### Point defects in crystals that contain tellurium and their defect formation energy and maximum shift of a host atom

The table holds calculated defect formation energy and maximum shift of a host atom. It covers 16 point defects in crystals that contain tellurium. The calculations used PBEsol in VASP.

| crystal | crystal structure | defect | defect formation energy (eV) | max. shift of a host atom (Å) |
|---|---|---|---|---|
| Bi2Sb2Te5Se | – | Te vacancy (site 3 of 5), sheet, cell of 19 atoms | 1.82 | 0.3 |
| InSbTe3 | – | Te vacancy (next to 2 In and 1 Sb), sheet, cell of 19 atoms | 1.11 | 0.3 |
| TeSe5 | C2 | Te interstitial, cell of 37 atoms | 1.95 | 1.8 |
| HgPb3Te3Se | Amm2 | Pb-on-Se antisite, cell of 32 atoms | 1.52 | 0.2 |
| Zn6TeSe4S | P3m1 | F interstitial, cell of 37 atoms | −1.84 | 0.3 |
| NiPtTe2 | R3m | Pt vacancy, cell of 27 atoms | 1.07 | 0.7 |
| Cd2HgTe2Se | P3m1 | Hg-on-Se antisite, cell of 24 atoms | 2.52 | 0.3 |
| PtTeSe | P3m1 | Se-on-Pt antisite, cell of 27 atoms | 1.44 | 0.2 |
| ReTeS | F-43m | H interstitial, cell of 25 atoms | 1.25 | 0.0 |
| KLiTe | P4/nmm | Li-on-Te antisite, +1.5% biaxial strain in the (001) plane, cell of 24 atoms | 4.64 | 0.2 |
| HgTe | wurtzite | Hg vacancy, cell of 35 atoms | 1.44 | 0.3 |
| SnPbTe2 | P4/nmm | Te vacancy (next to 5 Pb and 1 Sn), cell of 31 atoms | 1.92 | 0.6 |
| Zn3Hg2Te3S2 | R3m | S vacancy (next to 1 Hg and 3 Zn), cell of 29 atoms | 1.73 | 1.4 |
| MgHgTe2 | R3m | Hg-on-Te antisite (next to 1 Hg and 3 Mg), cell of 28 atoms | 2.07 | 1.8 |
| Cs2TeCl6 | Fm-3m | Te-on-Cl antisite, cell of 36 atoms | 2.80 | 0.2 |
| Sb4Te3Se3 | C2/m | Te-on-Sb antisite (next to 2 Se and 4 Te), cell of 30 atoms | 0.82 | 0.1 |

Sorting by defect formation energy gives no clear order in the maximum shift of a host atom. Compare the Te interstitial in TeSe5 and the Te vacancy in SnPbTe2. Defect formation energy: 1.95 eV and 1.92 eV. Maximum shift of a host atom: 1.8 Å and 0.6 Å. Similar defect formation energy, different maximum shift of a host atom.